### Calculated formation energy and volume per atom of crystals of space group Immm

The table lists 9 crystals of space group Immm with their formation energy and volume per atom, all calculated with PET-OMAD-S in UPET.

<table>
<tr><th>crystal</th><th>formation energy (eV/atom)</th><th>volume per atom (Å³)</th></tr>
<tr><td>GaIn3Te3Se</td><td>-0.2943</td><td>26.91</td></tr>
<tr><td>Ag5Br2Cl3</td><td>-0.3968</td><td>21.25</td></tr>
<tr><td>Ca3Zn4Sb4</td><td>-0.4822</td><td>23.74</td></tr>
<tr><td>MgPb2TeSe2</td><td>-0.6541</td><td>27.29</td></tr>
<tr><td>Y2AlSi2</td><td>-0.8013</td><td>19.83</td></tr>
<tr><td>Ti2VC3</td><td>-0.8156</td><td>9.47</td></tr>
<tr><td>K2PtS2</td><td>-0.9724</td><td>23.59</td></tr>
<tr><td>Hf2Ti3N5</td><td>-1.9301</td><td>10.21</td></tr>
<tr><td>Y2Sc3N5</td><td>-1.9601</td><td>12.42</td></tr>
</table>

The formation energy and the volume per atom tend to go together. A higher formation energy usually comes with a larger volume per atom. One case against the tendency: Ag5Br2Cl3 has a formation energy of -0.3968 eV/atom and MgPb2TeSe2 one of -0.6541 eV/atom, but the volume per atom of Ag5Br2Cl3 (21.25 Å³) is smaller than that of MgPb2TeSe2 (27.29 Å³). A similar formation energy does not mean a similar volume per atom: Y2AlSi2 and Ti2VC3 have formation energies of -0.8013 eV/atom and -0.8156 eV/atom but volumes per atom of 19.83 Å³ and 9.47 Å³. The volume per atom ranges from 9.47 Å³ for Ti2VC3 up to 27.29 Å³ for MgPb2TeSe2.